Using ABINIT 10.8.3 with PBE+D3(BJ), I obtained minimum direct gaps for 11 crystals of four elements. These are listed in the table. For the structures, I used those obtained earlier by relaxation with PBE. The column with the mean atomic mass comes from the formulas, not from the calculations.

```
crystal,structure,minimum direct gap (eV),mean atomic mass (u)
Be2HgTe2Se,I-4m2,0.667,92.1
Ca2Mg4Bi3As,Cm,0.452,87.9
Al4SbAs2P,Pmm2,0.837,51.3
ZnCdSn2O6,R3,1.178,51.1
MgCdSn2O6,R3,1.692,47.0
Al2GaInP4,Pm,1.324,45.3
Na2SrSnO4,P-6m2,1.101,39.5
AlB2SbP2,P3m1,0.470,38.7
Li4H3IO3,P2_1/m,4.364,18.7
Li4H3BrO3,P2_1/m,4.572,14.4
Li4H3ClO3,P2_1/m,4.694,10.4
```

I find the largest minimum direct gap for Li4H3ClO3 (4.694 eV) and the smallest for Ca2Mg4Bi3As (0.452 eV). The mean atomic mass and the minimum direct gap tend to move in opposite directions: a higher mean atomic mass usually comes with a smaller minimum direct gap. An exception is ZnCdSn2O6: its mean atomic mass (51.1 u) is higher than that of AlB2SbP2 (38.7 u), yet its minimum direct gap (1.178 eV) is larger than that of AlB2SbP2 (0.470 eV). Another exception concerns MgCdSn2O6 and Na2SrSnO4: MgCdSn2O6 has the higher mean atomic mass (47.0 u against 39.5 u), yet its minimum direct gap is larger than that of Na2SrSnO4 (1.692 eV against 1.101 eV). Down the group, the minimum direct gap drops from one member to the next: Li4H3ClO3 4.694 eV, Li4H3BrO3 4.572 eV, Li4H3IO3 4.364 eV.